Manganese-doped crystals that contain tellurium: change in volume per atom and substitution energy

For 9 manganese-doped crystals that contain tellurium, I calculated the change in volume per atom and substitution energy with r2SCAN+rVV10 in the unnamed code. The results are in the table below.

<table>
<tr><th>crystal</th><th>crystal structure</th><th>defect</th><th>change in volume (%)</th><th>substitution energy (eV)</th></tr>
<tr><td>SiTe2</td><td>CdI2 type</td><td>Mn-doped, cell of 27 atoms</td><td>-0.007</td><td>-1.41</td></tr>
<tr><td>Hg3TeS2</td><td>P3m1</td><td>Mn-doped, cell of 24 atoms</td><td>-1.428</td><td>-1.40</td></tr>
<tr><td>HgTe</td><td>zinc blende</td><td>Mn-doped, cell of 32 atoms</td><td>-0.761</td><td>-0.77</td></tr>
<tr><td>Ge2Sb2Te5</td><td>P-3m1</td><td>Mn-doped, cell of 36 atoms</td><td>-0.523</td><td>-0.74</td></tr>
<tr><td>Sb2Te3</td><td>R-3m</td><td>Mn-doped, cell of 35 atoms</td><td>-1.681</td><td>-0.66</td></tr>
<tr><td>ZnTe</td><td>zinc blende</td><td>Mn-doped, cell of 32 atoms</td><td>0.656</td><td>0.01</td></tr>
<tr><td>Mo3Te4</td><td>R-3</td><td>Mn-doped, cell of 28 atoms</td><td>-1.237</td><td>0.53</td></tr>
<tr><td>MoTe2</td><td>P6_3/mmc</td><td>Mn-doped, cell of 24 atoms</td><td>0.530</td><td>0.96</td></tr>
<tr><td>ScInTe3</td><td>Cmc2_1</td><td>Mn-doped, cell of 30 atoms</td><td>-1.408</td><td>2.81</td></tr>
</table>

As far as this table shows, the substitution energy gives no clear indication of the change in volume per atom. Although the substitution energy of Mn-doped SiTe2 and that of Mn-doped Hg3TeS2 are almost equal, at -1.41 eV and -1.40 eV, their change in volume per atom differs clearly: -0.007 % against -1.428 %. In the table, Mn-doped ZnTe has the largest change in volume per atom and Mn-doped Sb2Te3 the smallest change in volume per atom, with values of 0.656 % and -1.681 % respectively. For clarity, the defects carry no charge, and the energies assume that atoms are exchanged with the pure elements.